**Minimum direct gap and ionisation energy across a set of films with (11-20) faces**

Here we look at 9 films with (11-20) faces. For each one, the minimum direct gap and ionisation energy were computed with LAK, using VASP 6.6.1, and the results are collected in the table. Before these calculations, the crystal structures had been relaxed with a different method, PBEsol.

| crystal | crystal structure | film | minimum direct gap (eV) | ionisation energy (eV) |
|---|---|---|---|---|
| Cs2BrCl(11-20) | R-3m | 10.0 Å | 4.55 | 5.69 |
| GaAlN2(11-20) | P3m1 | 9.4 Å | 2.90 | 6.08 |
| NaBiS2(11-20) | – | 8 Å, Bi at the surface | 2.37 | 4.98 |
| Ga5As4P(11-20) | R3m | 4.0 Å | 2.30 | 5.50 |
| Al2PN(11-20) | P3m1 | 6.9 Å | 2.19 | 5.60 |
| MgCd4Te2Se3(11-20) | R3m | 8.8 Å | 2.10 | 5.84 |
| Pb2TeSe(11-20) | R-3m | 4.4 Å | 1.64 | 4.83 |
| Mg3P2(11-20) | P-3m1 | 8.3 Å | 1.60 | 4.59 |
| ScTlSe2(11-20) | R-3m | 5.9 Å | 1.19 | 4.61 |

As a rough rule, crystals with a larger minimum direct gap also tend to have a higher ionisation energy. The trend breaks for NaBiS2(11-20) and MgCd4Te2Se3(11-20): NaBiS2(11-20) has a larger minimum direct gap (2.37 eV, against 2.10 eV for MgCd4Te2Se3(11-20)), but the ionisation energy of NaBiS2(11-20) is lower, at 4.98 eV against 5.84 eV.